Using VASP with r2SCAN, the effective hole mass and effective electron mass of 9 crystals that contain calcium were calculated, and they are listed in the following table. The calculations used crystal structures that had been relaxed beforehand with PBEsol. The mean atomic mass is taken from the formula, so it is not an output of the calculations.

| crystal | hole mass (mₑ) | mean atomic mass (u) | electron mass (mₑ) |
|---|---|---|---|
| CaPb3Se4 (Pm-3m) | 0.118 | 122.2 | 0.1 |
| CaTe (rock salt) | 0.338 | 83.8 | 0.3 |
| CaHf2PbO6 (P4/mmm) | 0.541 | 70.0 | 0.6 |
| CaTa2O6 (P4_2/mnm) | 2.441 | 55.3 | 2.1 |
| Ca4SbPO (Amm2) | 0.422 | 47.0 | 0.3 |
| CaTeO3 (P2_1/m) | 3.365 | 43.1 | 1.0 |
| Ca2ZnN2 (I4/mmm) | 0.796 | 34.7 | 1.2 |
| Ca2CdC3N6 (C2/m) | 1.113 | 26.1 | 0.9 |
| Ca2MgP2H4O10 (P-1) | 2.977 | 17.4 | 0.5 |

The effective hole mass and the mean atomic mass tend to move in opposite directions: a larger effective hole mass usually goes with a lower mean atomic mass. Compared with Ca2ZnN2, CaTa2O6 has a larger effective hole mass (2.441 mₑ against 0.796 mₑ) but a higher mean atomic mass (55.3 u against 34.7 u), which runs against the trend.

The comparison of CaTeO3 and Ca2CdC3N6 gives one more exception. For CaTeO3, the effective hole mass is 3.365 mₑ and the mean atomic mass is 43.1 u, while for Ca2CdC3N6 they are 1.113 mₑ and 26.1 u, so here the larger effective hole mass comes with a mean atomic mass that is higher. On average, the effective hole mass is 1.949 mₑ for the 5 crystals that contain oxygen and 0.591 mₑ for the rest. The effective hole mass of CaTeO3, 3.365 mₑ, is the largest value in the table, and that of CaPb3Se4, 0.118 mₑ, is the smallest.